### Calculated density and volume per atom for crystals of space group I4/mmm that contain carbon

This page collects the calculated density and volume per atom of 12 crystals of space group I4/mmm that contain carbon, obtained with PBE in VASP. Unlike the other columns, the mean atomic mass is taken from the formula.

\begin{tabular}{lrrr}
\hline
crystal & density (g/cm³) & volume per atom (Å³) & mean atomic mass (u) \\
\hline
Be3C & 2.3 & 6.97 & 9.8 \\
Al3C & 2.9 & 13.48 & 23.2 \\
SnC2 & 4.3 & 18.19 & 47.6 \\
ZrTi3C4 & 5.4 & 10.97 & 35.4 \\
CoC2 & 5.4 & 8.52 & 27.7 \\
HfC4 & 7.0 & 10.70 & 45.3 \\
Zr4HfC3 & 7.5 & 16.00 & 72.4 \\
YbC2 & 7.7 & 14.16 & 65.7 \\
W2MoC4 & 8.1 & 14.99 & 73.1 \\
RuC2 & 8.1 & 8.52 & 41.7 \\
HfC3 & 9.2 & 9.71 & 53.6 \\
TaC2 & 11.4 & 9.92 & 68.3 \\
\hline
\end{tabular}

Of all entries, TaC2 has the highest density (11.4 g/cm³) and Be3C the lowest density (2.3 g/cm³). Where the density is higher, the mean atomic mass is usually higher too. One exception is HfC3 compared with Zr4HfC3: a higher density (9.2 g/cm³ against 7.5 g/cm³), but a lower mean atomic mass (53.6 u against 72.4 u). More room per atom (16.00 Å³ for Zr4HfC3, 9.71 Å³ for HfC3) explains why Zr4HfC3 is less dense than HfC3 even though its atoms are heavier on average. RuC2 also deviates. Its density of 8.1 g/cm³ is higher than the 4.3 g/cm³ of SnC2, but its mean atomic mass of 41.7 u is lower than the 47.6 u of SnC2. SnC2 has the heavier atoms, yet it is less dense than RuC2. Each atom occupies 18.19 Å³, against 8.52 Å³ in RuC2, and that difference in volume decides the density.